**Computed values for point defects in crystals that contain lithium: outward shift of the neighbours, defect formation energy and maximum shift of a host atom**

Here we turn to 8 point defects in crystals that contain lithium, whose outward shift of the neighbours, defect formation energy and maximum shift of a host atom were calculated with PET-OMat-S. All calculations were made in UPET, and the table below sets out the results.

```
crystal,crystal structure,defect,mean outward shift of neighbours (Å),defect formation energy (eV),max. shift of a host atom (Å)
Li4BrCl3,Cmmm,"Cl-on-Li antisite (next to 1 Br and 5 Cl), cell of 32 atoms",0.18,4.213,0.59
LiGaSe2,R3m,"Li vacancy, cell of 27 atoms",-0.19,2.744,0.26
Li2SnN2,P-3m1,"Li-on-Sn antisite, cell of 30 atoms",0.11,2.400,0.19
Li2Mg3As2S,P4/mmm,"Mg vacancy (6-fold site), cell of 31 atoms",0.18,2.081,0.26
Ba3LiN,P6_3/mmc,"N vacancy, cell of 29 atoms",0.22,1.672,0.23
Li3SbTe4,P-43m,"Te-on-Sb antisite, cell of 32 atoms",0.06,1.115,0.06
LiCo2,P6_3/mmc,"Li-on-Co antisite (site 1 of 2), cell of 36 atoms",0.06,0.669,0.08
LiMg7,P-6m2,"Mg-on-Li antisite, +0.5% biaxial strain in the (0001) plane, cell of 48 atoms",0.02,0.077,0.02
```

The highest defect formation energy in the table belongs to the Cl-on-Li antisite in Li4BrCl3 (4.213 eV), the lowest to the Mg-on-Li antisite in LiMg7 (0.077 eV). As a broad tendency, the crystals with the larger maximum shift of a host atom are also those with the higher defect formation energy, but the tendency admits exceptions. The tendency does not hold for the Mg vacancy in Li2Mg3As2S and the Li-on-Sn antisite in Li2SnN2. Here the crystal with the larger maximum shift of a host atom, the Mg vacancy in Li2Mg3As2S (0.26 Å against 0.19 Å), has the lower defect formation energy: 2.081 eV against 2.400 eV. Here the defects carry no charge, and atoms added or removed are exchanged with the pure elements.